Here we collect 7 films with (110) faces together with their density of states near the Fermi level, work function and surface energy. Every value was calculated with PBEsol, using GPAW 26.7.0.

| crystal | crystal structure | film | DOS within 0.2 eV of the Fermi level (states/eV per atom) | work function (eV) | surface energy (J/m²) |
|---|---|---|---|---|---|
| CoNiPt(110) | I4mm | 9.3 Å | 1.25 | 5.198 | 2.5 |
| Nb2GaRh(110) | Pmmm | 6.9 Å | 0.82 | 4.757 | 2.0 |
| MgZrGaRu(110) | F-43m | 9.1 Å | 0.68 | 3.592 | 1.4 |
| TiAlCoCu(110) | P4mm | 6.0 Å | 0.63 | 4.291 | 1.9 |
| ScS(110) | rock salt | 5.5 Å | 0.60 | 2.922 | 1.1 |
| ZrNbCN(110) | P4/mmm | 6.7 Å | 0.42 | 2.952 | 1.7 |
| CoAuSb4(110) | P2/m | 9.5 Å | 0.36 | 4.550 | 0.7 |

The density of states near the Fermi level is highest for CoNiPt(110), at 1.25 states/eV per atom, and lowest for CoAuSb4(110), at 0.36 states/eV per atom. There is a tendency for the density of states near the Fermi level and the surface energy to rise together: crystals with a higher density of states near the Fermi level usually have a higher surface energy. One exception: MgZrGaRu(110) has a higher density of states near the Fermi level than TiAlCoCu(110) (0.68 states/eV per atom against 0.63 states/eV per atom), while its surface energy is lower (1.4 J/m² against 1.9 J/m²).